Films with (100) faces: net spin moment per atom and surface energy

Calculations with PBEsol in VASP 6.6.1 were performed for 10 films with (100) faces, and the resulting net spin moment per atom and surface energy are collected in the table below.

| crystal | crystal structure | film | net moment per atom (μB) | surface energy (J/m²) |
|---|---|---|---|---|
| Co6Ir(100) | C2/m | 4.1 Å | 1.5 | 2.58 |
| CsMnP(100) | P4/nmm | 5.7 Å | 0.8 | 0.60 |
| FeNi4Pd2(100) | C2/m | 12.7 Å | 0.9 | 2.19 |
| MnGaNi2(100) | I4/mmm | 5.6 Å | 1.1 | 2.09 |
| TiAu2(100) | I4/mmm | 3.4 Å | 0.0 | 1.93 |
| Fe3Co2Ni(100) | Cmmm | 5.7 Å | 2.1 | 2.62 |
| MnFe5(100) | P2/m | 4.8 Å | 1.9 | 3.04 |
| CoCu2(100) | I4/mmm | 4.9 Å | 0.6 | 2.09 |
| NaNiO2(100) | C2/m | 10.0 Å | 0.3 | 0.99 |
| TaCrO4(100) | Pmn2_1 | 9.1 Å | 0.5 | 1.30 |

A higher surface energy tends to go with a larger net spin moment per atom in this table. This does not hold for TiAu2(100) and CsMnP(100). The surface energy of TiAu2(100) is higher (1.93 J/m² against 0.60 J/m²), but its net spin moment per atom is smaller (0.0 μB against 0.8 μB). For the 3 crystals that contain iron, the mean surface energy is 2.62 J/m². For the remaining crystals it is 1.65 J/m². MnFe5(100) is found to have the highest surface energy in the table (3.04 J/m²), while CsMnP(100) has the lowest (0.60 J/m²).